Here you will find calculated values of the Fermi velocity, volume per atom and density of states near the Fermi level for 10 crystals of two elements. The calculations were done with PBEsol in GPAW 26.7.0.

```
crystal   structure  mean Fermi velocity (×10⁵ m/s)  volume per atom (Å³)  DOS within 0.2 eV of the Fermi level (states/eV per atom)
Mg3Sn    Cu3Au type                           9.646                 21.87                                                       0.39
CdAu        WC type                          11.293                 18.32                                                       0.32
LuRu      CsCl type                           4.715                 17.78                                                       1.09
GaS       rock salt                           8.810                 17.44                                                       0.42
TiTa3          R-3m                           3.979                 17.39                                                       1.57
TiW       CsCl type                           4.599                 15.50                                                       1.62
NbCu           R-3m                           5.343                 14.89                                                       0.86
CuIr2      fluorite                           3.556                 14.83                                                       1.46
HfNi2        I4/mmm                           3.305                 13.69                                                       0.78
MnCo        WC type                           3.181                 10.11                                                       1.28
```

As a general tendency, the volume per atom is larger where the Fermi velocity is higher. NbCu and TiTa3 go against this tendency. The Fermi velocity of NbCu (5.343 ×10⁵ m/s) is higher than that of TiTa3 (3.979 ×10⁵ m/s), yet its volume per atom (14.89 Å³) is smaller than the volume per atom of TiTa3 (17.39 Å³). The largest volume per atom in the table belongs to Mg3Sn, at 21.87 Å³. The smallest belongs to MnCo, at 10.11 Å³.